Calculated formation energy, mean nearest-neighbour distance and density of crystals of two elements

The following 11 crystals of two elements were calculated with PET-OMAD-S+D3(BJ) in UPET 0.3.1, and the table gives their formation energy, mean nearest-neighbour distance and density.

<table>
<tr><th>crystal</th><th>formation energy (eV/atom)</th><th>mean nearest-neighbour distance (Å)</th><th>density (g/cm³)</th></tr>
<tr><td>LiBr (CsCl type)</td><td>-1.52</td><td>2.9463</td><td>3.66</td></tr>
<tr><td>LaCl3 (P6_3/m)</td><td>-2.09</td><td>2.9340</td><td>3.93</td></tr>
<tr><td>CdCl2 (fluorite)</td><td>-0.99</td><td>2.7707</td><td>4.65</td></tr>
<tr><td>MgSe (zinc blende)</td><td>-1.17</td><td>2.5414</td><td>3.39</td></tr>
<tr><td>BaS2 (C2/c)</td><td>-1.63</td><td>2.4397</td><td>4.10</td></tr>
<tr><td>ZnS (wurtzite)</td><td>-0.87</td><td>2.2972</td><td>4.33</td></tr>
<tr><td>GaN (NiAs type)</td><td>-0.15</td><td>2.1149</td><td>7.36</td></tr>
<tr><td>GaN (rock salt)</td><td>-0.30</td><td>2.0980</td><td>7.53</td></tr>
<tr><td>Sn3N4 (P6_3/m)</td><td>0.13</td><td>2.0211</td><td>6.00</td></tr>
<tr><td>SiC (zinc blende)</td><td>-0.31</td><td>1.8758</td><td>3.28</td></tr>
<tr><td>SiC (P6_3mc)</td><td>-0.31</td><td>1.8745</td><td>3.27</td></tr>
</table>

The mean nearest-neighbour distance ranges from 1.8745 Å for SiC (P6_3mc) to 2.9463 Å for LiBr. In general, the mean nearest-neighbour distance is smaller where the formation energy is higher. The relation is a tendency, not a rule. GaN (NiAs type) and SiC (zinc blende) do not follow this tendency. GaN (NiAs type) has the higher formation energy (-0.15 eV/atom against -0.31 eV/atom), but its mean nearest-neighbour distance (2.1149 Å) is larger than that of SiC (zinc blende) (1.8758 Å).